Data on crystals of space group R3m that contain tin: mean nearest-neighbour distance and density

Each of the 8 crystals of space group R3m that contain tin below appears with its mean nearest-neighbour distance and density, computed with PBE in the unnamed plane-wave code.

\begin{tabular}{lrr}
\hline
crystal & mean nearest-neighbour distance (Å) & density (g/cm³) \\
\hline
SiGeSn2 & 2.646 & 4.85 \\
Sn4Se3S5 & 2.639 & 4.67 \\
Si2Ge2Sn & 2.467 & 4.30 \\
Si2SnC & 2.099 & 4.22 \\
Si6GeSnC6 & 1.944 & 4.11 \\
Si6SnC7 & 1.906 & 3.90 \\
Mg4Si3SnN8 & 1.835 & 3.61 \\
Si9Sn & 2.384 & 2.83 \\
\hline
\end{tabular}

At 4.85 g/cm³, the density of SiGeSn2 is the highest in the table, while Si9Sn has the lowest, 2.83 g/cm³. Where the density is higher, the mean nearest-neighbour distance is in most cases larger too.

One case against the tendency: Si6GeSnC6, with a higher density than Si9Sn (4.11 g/cm³ against 2.83 g/cm³), has a mean nearest-neighbour distance of 1.944 Å, which is smaller than the 2.384 Å of Si9Sn. Averaged over the 3 crystals that contain germanium, the density is 4.42 g/cm³, compared with 3.85 g/cm³ for the rest.